Calculations with AM05 in SIESTA supplied the electron affinity and band gap shown below for 15 films that contain aluminium. The geometries were taken from an earlier relaxation with PBEsol.

| crystal | crystal structure | film | electron affinity (eV) | band gap (eV) |
|---|---|---|---|---|
| LiAlH4(110) | P-43m | 11.3 Å | 3.189 | 3.68 |
| AlGaIn3P5(010) | Cm | 8.1 Å | 3.942 | 1.29 |
| AlP(10-10) | wurtzite | 16.7 Å | 3.707 | 1.74 |
| Ga3AlN4(11-20) | P3m1 | 6.3 Å | 3.611 | 2.16 |
| AlInP2(11-20) | R3m | 4.0 Å | 3.479 | 2.04 |
| TaAlO4(010) | Pbcn | 5.6 Å | 3.003 | 4.39 |
| AlWN2(11-20) | P3m1 | 5.9 Å | 3.379 | 0.34 |
| Al2O3(0001) | – | 9 Å, Al at the surface | 1.632 | 5.06 |
| AlAs(10-10) | wurtzite | 10.4 Å | 3.628 | 1.58 |
| Al2GaIn2As5(11-20) | R3m | 6.2 Å | 4.636 | 0.36 |
| Al3InO6(0001) | – | 9 Å, In at the surface | 2.210 | 2.27 |
| AlGaB2N4(11-20) | P3m1 | 4.3 Å | 3.330 | 1.56 |
| AlSb(10-10) | wurtzite | 15.0 Å | 3.609 | 1.02 |
| Al2GaP2N(100) | Imm2 | 5.4 Å | 4.740 | 0.17 |
| AlGa2In2As5(11-20) | R3m | 8.3 Å | 3.769 | 1.15 |

Crystals with a larger electron affinity tend to have a smaller band gap, although the relation is not strict. Compared with AlWN2(11-20), AlP(10-10) has the larger electron affinity (3.707 eV against 3.379 eV) and yet the larger band gap (1.74 eV against 0.34 eV).

Among the entries, 3 crystals contain oxygen. Their mean electron affinity is 2.282 eV, while that of the others is 3.752 eV. The electron affinity ranges from 1.632 eV for Al2O3(0001) to 4.740 eV for Al2GaP2N(100).